Results for crystals that contain gallium: band gaps

The following table holds band gaps of 9 crystals that contain gallium, as computed with PBEsol in Quantum ESPRESSO 7.5. Mean atomic mass needs no calculation. The formula fixes it.

| crystal | mean atomic mass (u) | band gap (eV) |
|---|---|---|
| Ga3PO7 (R3m) | 32.01 | 3.400 |
| Y2GaInN4 (P2/m) | 52.30 | 1.617 |
| YGaInN3 (C2/m) | 52.58 | 0.637 |
| Ga5BAs6 (P31m) | 67.41 | 0.361 |
| Ga5In3N8 (P3m1) | 50.32 | 0.172 |
| GaIn2Bi2P (I-4m2) | 124.72 | 0.000 |
| AlGa3SbAs3 (P3m1) | 72.83 | 0.000 |
| GaInSbAs (Pmn2_1) | 95.31 | 0.000 |
| Sr2GaBiO6 (Fm-3m) | 54.99 | 0.000 |

The mean atomic mass and the band gap tend to move in opposite directions: a higher mean atomic mass usually comes with a smaller band gap. YGaInN3 and Ga5In3N8 do not fit the tendency. With the higher mean atomic mass (52.58 u against 50.32 u), YGaInN3 still has the larger band gap (0.637 eV against 0.172 eV).